The table below lists the minimum direct gap and electron affinity of 8 films with (110) faces, as calculated with RPBE+D3 in GPAW. The geometries were taken from an earlier relaxation with PBEsol.

| crystal | crystal structure | film | minimum direct gap (eV) | electron affinity (eV) |
|---|---|---|---|---|
| BaTe(110) | rock salt | 19.7 Å | 1.389 | 2.505 |
| MgO(110) | rock salt | 13.4 Å | 2.171 | 2.332 |
| SiO2(110) | I-42d | 8.8 Å | 4.336 | 3.491 |
| In2SbP(110) | – | 8 Å, Sb at the surface | 0.795 | 3.569 |
| AlSb(110) | zinc blende | 10.9 Å | 1.203 | 4.049 |
| InAs(110) | zinc blende | 10.8 Å | 0.752 | 4.019 |
| Rb3I2Br(110) | P4/mmm | 9.1 Å | 3.388 | 1.544 |
| InP(110) | – | 8 Å, P at the surface | 1.397 | 3.764 |

As a rule, the crystals with the larger minimum direct gap are those with the smaller electron affinity. This does not hold for SiO2(110) and MgO(110). The minimum direct gap of SiO2(110) is larger (4.336 eV against 2.171 eV), but its electron affinity is larger (3.491 eV against 2.332 eV).

Although the minimum direct gap of BaTe(110) (1.389 eV) is close to that of InP(110) (1.397 eV), their electron affinity differs clearly: 2.505 eV against 3.764 eV. The minimum direct gap ranges from 0.752 eV for InAs(110) to 4.336 eV for SiO2(110).